Computed minimum direct gaps across crystals that contain oxygen

Calculated values of minimum direct gaps are given for 12 crystals that contain oxygen. The calculations used HSE06 in VASP. The geometries used were relaxed with r2SCAN in advance. Unlike the other columns, the mean atomic mass comes from the formula alone.

```json
[
  {"crystal": "Ca3MgO4 (Pmmm)", "mean atomic mass (u)": 26.1, "minimum direct gap (eV)": 5.68},
  {"crystal": "Ca2ScTaO6 (P4/mmm)", "mean atomic mass (u)": 40.2, "minimum direct gap (eV)": 3.39},
  {"crystal": "Sr2ScNbO6 (Fm-3m)", "mean atomic mass (u)": 40.9, "minimum direct gap (eV)": 4.28},
  {"crystal": "GaO (I4/mmm)", "mean atomic mass (u)": 42.9, "minimum direct gap (eV)": 2.83},
  {"crystal": "HfSiO4 (R-3m)", "mean atomic mass (u)": 45.1, "minimum direct gap (eV)": 3.17},
  {"crystal": "GeSn3O8 (Pmmm)", "mean atomic mass (u)": 46.4, "minimum direct gap (eV)": 2.72},
  {"crystal": "Hf3SnO8 (Immm)", "mean atomic mass (u)": 65.2, "minimum direct gap (eV)": 4.40},
  {"crystal": "Ti2SnPb3O9 (P4mm)", "mean atomic mass (u)": 65.3, "minimum direct gap (eV)": 3.38},
  {"crystal": "PbZrO3 (P4mm)", "mean atomic mass (u)": 69.3, "minimum direct gap (eV)": 3.74},
  {"crystal": "Cu5Au3O4 (C2)", "mean atomic mass (u)": 81.1, "minimum direct gap (eV)": 1.60},
  {"crystal": "BiSbSeO2 (Cmmm)", "mean atomic mass (u)": 88.3, "minimum direct gap (eV)": 1.70},
  {"crystal": "Bi2O3 (P-42_1c)", "mean atomic mass (u)": 93.2, "minimum direct gap (eV)": 2.61}
]
```

- Ca3MgO4 has the largest minimum direct gap (5.68 eV), while Cu5Au3O4 has the smallest minimum direct gap (1.60 eV).
- As a tendency, a larger minimum direct gap goes with a lower mean atomic mass.
- For PbZrO3 and GaO the order is different: PbZrO3 has the larger minimum direct gap (3.74 eV versus 2.83 eV), while its mean atomic mass (69.3 u) is higher than that of GaO (42.9 u).
- Hf3SnO8 relative to Ca2ScTaO6 is a further case. Its minimum direct gap is larger (4.40 eV and 3.39 eV respectively), whereas its mean atomic mass is higher (65.2 u and 40.2 u respectively).